**Crystals that contain platinum: calculated Fermi velocity, net spin moment per atom and degree of spin polarisation near the Fermi level**

The table below lists the Fermi velocity, net spin moment per atom and degree of spin polarisation near the Fermi level of 6 crystals that contain platinum, calculated with LDA in SIESTA. The crystal structures used here had been relaxed beforehand with PBE. Keep in mind that the mean atomic mass is taken from the formula and is not an output of the calculations.

| crystal | structure | mean atomic mass (u) | mean Fermi velocity (×10⁵ m/s) | net moment per atom (μB) | degree of spin polarisation (%) |
|---|---|---|---|---|---|
| FePt | P4/mmm | 125.5 | 4.90 | 1.63 | 42 |
| Fe2PdPt | P4/mmm | 103.3 | 4.53 | 1.64 | 53 |
| Fe2NiPt | Cmmm | 91.4 | 4.06 | 1.62 | 47 |
| Fe2PdPt | P4mm | 103.3 | 3.54 | 1.55 | 49 |
| CoNiPt | Imm2 | 104.2 | 3.04 | 0.92 | 62 |
| CoNiPdPt | Pmmm | 104.8 | 2.53 | 0.84 | 70 |

The highest Fermi velocity in the table, 4.90 ×10⁵ m/s, is found for FePt. At the other end, CoNiPdPt has the lowest Fermi velocity, 2.53 ×10⁵ m/s. Crystals with a larger net spin moment per atom tend to have a higher Fermi velocity as well, though not without exceptions. The trend has exceptions. Fe2PdPt (P4/mmm) has a larger net spin moment per atom than FePt (1.64 μB against 1.63 μB), yet its Fermi velocity, 4.53 ×10⁵ m/s, is lower than that of FePt, 4.90 ×10⁵ m/s. The 3 crystals that contain nickel have a mean Fermi velocity of 3.21 ×10⁵ m/s, compared with 4.32 ×10⁵ m/s for the rest.